## Computed surface energy and mean nearest-neighbour distance for a set of films with (110) faces

The table below lists the surface energy and mean nearest-neighbour distance of 9 films with (110) faces. All values were calculated with EAM in LAMMPS.

```
crystal	crystal structure	film	surface energy (J/m²)	mean nearest-neighbour distance (Å)
TaW(110)	CsCl type	9.2 Å	2.2	2.764
Ta8Co(110)	I4/mmm	6.8 Å	2.1	2.734
AlNi(110)	P2_13	9.8 Å	2.0	2.414
TiFe2Mo(110)	P4/mmm	6.3 Å	2.0	2.580
Co2NiPd(110)	Pmmm	8.3 Å	1.7	2.512
TiTa(110)	CsCl type	11.6 Å	1.7	2.819
CoNiPd2(110)	Pmm2	6.4 Å	1.6	2.546
AlCu(110)	P4/mmm	4.0 Å	1.3	2.581
Al(110)	fcc	7.1 Å	1.0	2.808
```

The mean nearest-neighbour distance ranges from 2.414 Å for AlNi(110) to 2.819 Å for TiTa(110). We find no clear connection between surface energy and mean nearest-neighbour distance among these crystals.